## Calculated transverse speed of sound, mean nearest-neighbour distance, bulk modulus and shear modulus of crystals of space group I4/mmm that contain nitrogen

Calculated transverse speed of sound, mean nearest-neighbour distance, bulk modulus and shear modulus are given for 10 crystals of space group I4/mmm that contain nitrogen. The calculations used PBEsol and were run in VASP 6.6.1.

```
crystal   transverse speed of sound (km/s)  mean nearest-neighbour distance (Å)  bulk modulus (GPa)  shear modulus (GPa)
Sr2ZnN2                                2.8                                2.101               72.31                   37
FeN                                    3.5                                2.001              249.54                   86
HfNb2N3                                3.6                                2.172              301.59                  135
Ca2ZnN2                                3.6                                2.044               87.73                   48
HfTi2CN2                               4.8                                2.110              276.14                  196
Zr2TiN3                                4.9                                2.173              267.05                  166
Sc2GaN3                                5.3                                2.153              210.02                  145
TiV2N3                                 5.3                                2.018              318.06                  168
YSc2N3                                 5.4                                2.215              191.72                  146
Ti2VCN2                                6.0                                2.070              301.72                  203
```

There is a tendency for the transverse speed of sound to be higher in crystals whose shear modulus is higher, with some exceptions. A counterexample is HfTi2CN2 against YSc2N3: its shear modulus is higher (196 GPa against 146 GPa), but its transverse speed of sound of 4.8 km/s is lower than the 5.4 km/s of YSc2N3. The transverse speed of sound ranges from 2.8 km/s for Sr2ZnN2 to 6.0 km/s for Ti2VCN2.